**Computed defect formation energy and outward shift of the neighbours for point defects in crystals that contain silicon**

This memo reports the defect formation energy and outward shift of the neighbours of 14 point defects in crystals that contain silicon. All values were calculated with PET-OMat-S using UPET 0.3.1.

| crystal | crystal structure | defect | defect formation energy (eV) | mean outward shift of neighbours (Å) |
|---|---|---|---|---|
| Si5GeN8 | Pm | N vacancy (site 1 of 8), cell of 27 atoms | 4.608 | -0.04 |
| Pd2Si | P-62m | Pd-on-Si antisite (site 2 of 2), cell of 27 atoms | 4.423 | 0.11 |
| VWSi2C4 | P3m1 | Si vacancy (site 2 of 2), cell of 31 atoms | 4.289 | 0.20 |
| SiGe3 | P-6m2 | Si vacancy, cell of 31 atoms | 2.615 | -0.12 |
| Si7C | Cm | C-on-Si antisite (site 6 of 7), cell of 32 atoms | 2.584 | -0.03 |
| Si2Sn3 | Cm | Sn vacancy (site 1 of 6), cell of 29 atoms | 2.359 | -0.68 |
| MoSiGe | I4mm | Ge vacancy, cell of 26 atoms | 1.899 | -0.01 |
| Si4Ge3C | P-43m | Si vacancy, cell of 31 atoms | 1.275 | 0.41 |
| Si4GeC3 | Pm | Si vacancy (site 4 of 8), cell of 31 atoms | 0.830 | 0.13 |
| Si3Ge6SnPb2 | P31m | Pb-on-Si antisite (next to 3 Ge and 1 Pb), cell of 36 atoms | 0.078 | 0.23 |
| Si5Ge9 | R3m | Ge-on-Si antisite (site 2 of 5), cell of 42 atoms | 0.036 | 0.05 |
| Si5Ge4Sn3 | P3m1 | Ge-on-Sn antisite (site 3 of 3), cell of 36 atoms | -0.320 | -0.14 |
| Ni3IrSi2Ge2 | I4mm | Si-on-Ge antisite (6-fold site), cell of 32 atoms | -0.569 | -0.07 |
| SiGe3Sn2N8 | Pm | Si-on-Ge antisite (site 1 of 3), cell of 28 atoms | -2.560 | -0.10 |

Of the crystals in the table, the Si vacancy in Si4Ge3C has the largest outward shift of the neighbours, at 0.41 Å, and the Sn vacancy in Si2Sn3 has the smallest, at -0.68 Å. The values of outward shift of the neighbours do not follow those of defect formation energy in any recognizable pattern here. The 4 crystals that contain carbon have a mean outward shift of the neighbours of 0.18 Å, compared with -0.08 Å for the remaining crystals. Defect energies are stated for neutral defects, with atoms exchanged with the pure elements.